### Results for point defects in crystals that contain silicon: maximum shift of a host atom and outward shift of the neighbours

For 11 point defects in crystals that contain silicon, the table lists maximum shift of a host atom and outward shift of the neighbours. These are calculated values, obtained with Tersoff in LAMMPS 22 Jul 2025.

| crystal | crystal structure | defect | max. shift of a host atom (Å) | mean outward shift of neighbours (Å) |
|---|---|---|---|---|
| Si3Ge5 | Pmm2 | Ge vacancy (site 2 of 4), +0.75% biaxial strain in the (100) plane, cell of 31 atoms | 0.557 | -0.137 |
| Si5Ge3 | P-43m | Si-on-Ge antisite, cell of 32 atoms | 0.035 | -0.034 |
| Si9Ge | R3m | Si-on-Ge antisite, cell of 40 atoms | 0.038 | -0.031 |
| Si7C | Cm | C-on-Si antisite (site 6 of 7), cell of 32 atoms | 0.533 | -0.030 |
| Si7Ge | Cm | Ge-on-Si antisite (site 7 of 7), cell of 32 atoms | 0.036 | 0.031 |
| Si2Ge | C2/m | Ge-on-Si antisite (next to 2 Ge and 2 Si), −3% biaxial strain in the (001) plane, cell of 36 atoms | 0.035 | 0.033 |
| SiGe2 | C2/m | Ge vacancy (site 2 of 4), cell of 23 atoms | 0.145 | 0.100 |
| SiGe11 | P3m1 | Ge vacancy (site 6 of 11), cell of 47 atoms | 0.163 | 0.152 |
| SiGe | Cm | Ge vacancy (site 2 of 6), cell of 35 atoms | 0.175 | 0.156 |
| SiGe7 | R3m | Ge vacancy (site 3 of 3), +1.6% biaxial strain in the (111) plane, cell of 31 atoms | 0.214 | 0.183 |
| SiC | R3m | Si-on-C antisite, +2% biaxial strain in the (111) plane, cell of 54 atoms | 0.270 | 0.249 |

I can't see any clear relation between outward shift of the neighbours and maximum shift of a host atom in this table.